**Crystals of space group P-3m1: longitudinal speed of sound and volume per atom**

None of the values below were measured. The longitudinal speed of sound and volume per atom of these 13 crystals of space group P-3m1 were calculated with LDA in SIESTA. Unlike the other columns, the mean atomic mass needs no calculation, since the formula alone fixes it.

```
crystal	mean atomic mass (u)	longitudinal speed of sound (km/s)	volume per atom (Å³)
TaVN2	64.98	7.660	9.4
Sc2GaN3	33.61	8.610	10.4
MgCd2F6	40.35	5.443	11.6
Mg3As2	44.55	5.120	20.7
AlIn2As3	80.23	4.250	21.0
BaAg2S2	83.44	4.120	22.2
Mg3Sb2	63.29	4.266	25.4
Pb3SeS2	127.45	3.673	26.3
Mg3Bi2	98.17	3.280	27.3
Sn3Te2Se	115.05	3.878	29.4
K2BaS2	55.93	4.292	30.4
Pb3Te2Se	159.30	3.314	31.3
BaMg2Bi2	120.78	3.442	32.6
```

Sc2GaN3 tops the list for longitudinal speed of sound with 8.610 km/s, while Mg3Bi2 comes last with 3.280 km/s. By and large, the higher the mean atomic mass, the lower the longitudinal speed of sound.

The tendency has exceptions, among them Pb3SeS2 and Mg3Bi2. Although the mean atomic mass of Pb3SeS2 is higher, at 127.45 u against 98.17 u, its longitudinal speed of sound is higher: 3.673 km/s against 3.280 km/s. Consider Mg3As2 5.120 km/s, Mg3Sb2 4.266 km/s, Mg3Bi2 3.280 km/s. Each step replaces one element by the one below it in the periodic table, and each step lowers the longitudinal speed of sound.